Calculated formation energy, volume per atom and band gap of crystals that contain scandium

For 7 crystals that contain scandium, the formation energy, volume per atom and band gap were calculated with r2SCAN+rVV10 in the unnamed plane-wave code. The results are given in the following table.

```json
[
  {"crystal": "ScTaO4 (Pc)", "formation energy (eV/atom)": -3.5206, "volume per atom (Å³)": 10.721, "band gap (eV)": 3.555},
  {"crystal": "Li12Sc4SO11 (Amm2)", "formation energy (eV/atom)": -2.3260, "volume per atom (Å³)": 11.604, "band gap (eV)": 0.303},
  {"crystal": "Y5Sc3In4N12 (I-4m2)", "formation energy (eV/atom)": -1.3695, "volume per atom (Å³)": 13.152, "band gap (eV)": 0.857},
  {"crystal": "Sc3InO (Pm-3m)", "formation energy (eV/atom)": -1.6724, "volume per atom (Å³)": 17.270, "band gap (eV)": 0.000},
  {"crystal": "Sc2GeTe2S2 (Imm2)", "formation energy (eV/atom)": -1.2068, "volume per atom (Å³)": 24.759, "band gap (eV)": 0.000},
  {"crystal": "Sc4Te2Se3S (Cm)", "formation energy (eV/atom)": -1.7755, "volume per atom (Å³)": 25.140, "band gap (eV)": 0.494},
  {"crystal": "ScGa3GeTe7 (P3m1)", "formation energy (eV/atom)": -0.4258, "volume per atom (Å³)": 27.727, "band gap (eV)": 0.000}
]
```

A tendency is apparent: where the formation energy is higher, the band gap is usually smaller. The tendency is not followed by Y5Sc3In4N12 and Li12Sc4SO11. Here Y5Sc3In4N12 has the higher formation energy, −1.3695 eV/atom compared with −2.3260 eV/atom, while its band gap of 0.857 eV is larger than the value of 0.303 eV for Li12Sc4SO11.

Calculations of this kind do not establish whether all of these crystals can be made, and some of them exist only on paper.